Listed below are the band gap and mean nearest-neighbour distance of 9 crystals that contain iodine. The numbers come from calculations with r2SCAN+rVV10 as the method and VASP 6.6.1 as the code. The mean atomic mass is given for reference and is obtained from the formula alone.

```
crystal           band gap (eV)  mean atomic mass (u)  mean nearest-neighbour distance (Å)
Ag2PbBiI (P3m1)            0.42                 151.8                               2.9317
PbIBr (R3m)                2.78                 138.0                               3.1044
GeI2 (CdI2 type)           2.19                 108.8                               3.0030
FeI2 (CdI2 type)           0.00                 103.2                               2.8157
GaAuIN (R3m)               0.00                 101.9                               2.4963
MgI2 (R-3m)                3.79                  92.7                               2.9212
MoPI (P6_3mc)              0.00                  84.6                               2.5593
Ni2AsI (R3m)               0.00                  79.8                               2.3573
LiI (rock salt)            4.95                  66.9                               2.9857
```

In most pairs of crystals, the one with the larger band gap also has the larger mean nearest-neighbour distance. Compare MgI2 with GeI2: although MgI2 has the larger band gap, 3.79 eV as opposed to 2.19 eV, its mean nearest-neighbour distance (2.9212 Å) is smaller than that of GeI2 (3.0030 Å).